## Computed electron affinity, band gap and mean nearest-neighbour distance of sheets that contain zirconium

Calculated electron affinity, band gap and mean nearest-neighbour distance of 6 sheets that contain zirconium are collected in the table. All values were obtained with PBE+D3(BJ) in VASP.

```
crystal,form,electron affinity (eV),band gap (eV),mean nearest-neighbour distance (Å)
ZrHf2TiS8,2 layers,5.598,0.57,2.49
ZrHfS4,4 layers,5.349,0.95,2.54
ZrHf2Se6,2 layers,5.104,0.34,2.67
ZrSe3,single layer,4.929,0.26,2.56
ZrBrN,"parallel, Br over N",4.610,1.56,2.39
ZrHfO4,single layer,3.375,4.47,2.10
```

ZrHfO4 has the largest band gap in the table, and ZrSe3 has the smallest band gap. Where the band gap is larger, the mean nearest-neighbour distance is usually smaller. ZrHfS4 departs from this trend. Its band gap is larger than that of ZrHf2TiS8 (0.95 eV against 0.57 eV), yet its mean nearest-neighbour distance is larger (2.54 Å against 2.49 Å).